Calculated change in volume per atom, density of states near the Fermi level and distance to the site's neighbours for point defects in crystals that contain nitrogen

Calculations with r2SCAN+rVV10 in the unnamed plane-wave code give the change in volume per atom, density of states near the Fermi level and distance to the site's neighbours of the 11 point defects in crystals that contain nitrogen shown in the table.

| crystal | crystal structure | defect | change in volume (%) | DOS within 0.4 eV of the Fermi level (states/eV per atom) | mean distance to neighbours (Å) |
|---|---|---|---|---|---|
| Sc4InN3 | P6_3/mmc | Ta-doped, cell of 48 atoms | −0.69 | 0.245 | 2.0938 |
| Al2Ga4PN5 | P3m1 | Sn-doped, cell of 48 atoms | 2.25 | 0.063 | 2.1032 |
| NbMoN2 | P-6m2 | W-doped, cell of 36 atoms | 0.05 | 0.549 | 2.1384 |
| WMoN2 | P3m1 | O-doped, cell of 32 atoms | 0.29 | 0.391 | 2.2188 |
| TaWMo2N4 | P-6m2 | Mn-doped, cell of 32 atoms | 0.06 | 0.295 | 2.2434 |
| Hf3ZnN | Cmcm | C-doped, cell of 30 atoms | 0.60 | 0.536 | 2.2550 |
| ZrN | rock salt | C-doped, cell of 32 atoms | 0.51 | 0.307 | 2.2776 |
| MoN | P6_3mc | Sn-doped, cell of 32 atoms | 1.73 | 0.416 | 2.2933 |
| Ti2AlN | P6_3/mmc | Se-doped, cell of 32 atoms | 4.46 | 0.443 | 2.3175 |
| TiW2CN2 | P-6m2 | Bi-doped, cell of 24 atoms | 3.96 | 0.317 | 2.3602 |
| Ti7C3N4 | R3m | 8.33% S | 2.75 | 0.312 | 2.3608 |

A larger change in volume per atom mostly goes with a larger distance to the site's neighbours in this table. Compare Sn-doped Al2Ga4PN5 and Mn-doped TaWMo2N4: the change in volume per atom is 2.25 % for Sn-doped Al2Ga4PN5 and 0.06 % for Mn-doped TaWMo2N4, so Sn-doped Al2Ga4PN5 has the larger change in volume per atom. Its distance to the site's neighbours, however, is smaller: 2.1032 Å against 2.2434 Å.